# Computed band gaps for crystals that contain scandium

For 7 crystals that contain scandium, the band gaps were calculated with PBE in FLEUR MaX-R8.1 and are given below. All calculations start from structures previously relaxed with PBE+D3(BJ). Mean atomic masses are taken from the chemical formula, not calculated.

| crystal | structure | band gap (eV) | mean atomic mass (u) |
|---|---|---|---|
| Sc2Te3 | R-3m | 0.17 | 94.5 |
| ScSbTeSe2 | R3m | 0.51 | 90.5 |
| ScInTeSe2 | R3m | 0.27 | 89.1 |
| ScAuSeS | P3m1 | 0.00 | 88.2 |
| Sc2Te2Se | R-3m | 0.00 | 84.8 |
| ScAsTeSe2 | R3m | 0.28 | 81.1 |
| ScCuBr4 | C2/m | 0.34 | 71.4 |

Sorting by band gap leaves the mean atomic mass without a recognizable pattern.